Formation energy and minimum direct gap for a set of crystals that contain tungsten

We report here the formation energy and minimum direct gap of 11 crystals that contain tungsten. Each value comes from an r2SCAN+D3(BJ) calculation run in GPAW 26.7.0.

```
crystal	structure	formation energy (eV/atom)	minimum direct gap (eV)
WMo3S8	Pmm2	-1.059	1.617
WMoSe2S2	P3m1	-0.866	1.470
WSe3	P4/ncc	-0.145	0.627
W2SnSe2S4	Cm	-0.543	0.636
W2Mo2Te5S3	Pm	-0.483	0.927
WMoSe4	P-3m1	-0.695	1.327
WMo3Se4S4	R3m	-0.888	1.574
WMoTeS3	Pm	-0.808	1.663
W4Se7S	P3m1	-0.672	1.105
W4TeSe4S3	Cm	-0.688	1.293
WMo2S6	P-6m2	-1.043	1.595
```

Of all entries, WMo3S8 shows the lowest formation energy, -1.059 eV/atom, and WSe3 the highest, -0.145 eV/atom. There is a general tendency for the formation energy to be lower in crystals whose minimum direct gap is larger. Not every pair follows the rule. For WMoTeS3 the minimum direct gap is 1.663 eV and for WMo3Se4S4 it is 1.574 eV, yet the formation energy of WMoTeS3 (-0.808 eV/atom) is higher than that of WMo3Se4S4 (-0.888 eV/atom). Among the entries, 7 contain molybdenum. Their mean formation energy is -0.835 eV/atom, compared with -0.512 eV/atom for the rest.